# Computed values of maximum zone-centre phonon frequency without LO shift, Poisson's ratio, Debye temperature and estimated Vickers hardness for crystals that contain silicon

The table below lists the maximum zone-centre phonon frequency without LO shift, Poisson's ratio, Debye temperature and estimated Vickers hardness of 7 crystals that contain silicon, as I calculated them with PET-OMAD-S in UPET 0.3.1.

| crystal | structure | max. phonon at Γ, no LO shift (cm⁻¹) | Poisson's ratio | elastic Debye temperature (K) | estimated Vickers hardness (GPa) |
|---|---|---|---|---|---|
| SiGe2C | P-4m2 | 588.41 | 0.2523 | 485.8 | 9.9 |
| Si2Ge3C | Cm | 760.20 | 0.2614 | 405.0 | 6.7 |
| SiGe3Sn2 | P3m1 | 335.88 | 0.2721 | 269.1 | 4.5 |
| SiGe | zinc blende | 402.66 | 0.2483 | 409.1 | 7.0 |
| Si11Ge | C2 | 500.86 | 0.2569 | 530.8 | 7.5 |
| Si9Sn | I-4 | 492.04 | 0.2694 | 465.9 | 6.7 |
| Si7Ge8Sn | P-4m2 | 396.00 | 0.2607 | 367.0 | 6.2 |

Of the crystals listed, SiGe3Sn2 has the highest Poisson's ratio (0.2721) and SiGe the lowest Poisson's ratio (0.2483). In most pairs of crystals, the one with the higher Poisson's ratio has the lower estimated Vickers hardness. One deviation concerns Si9Sn and Si7Ge8Sn: with 0.2694 against 0.2607, Si9Sn has the higher Poisson's ratio, yet its estimated Vickers hardness, 6.7 GPa, is higher than the 6.2 GPa of Si7Ge8Sn.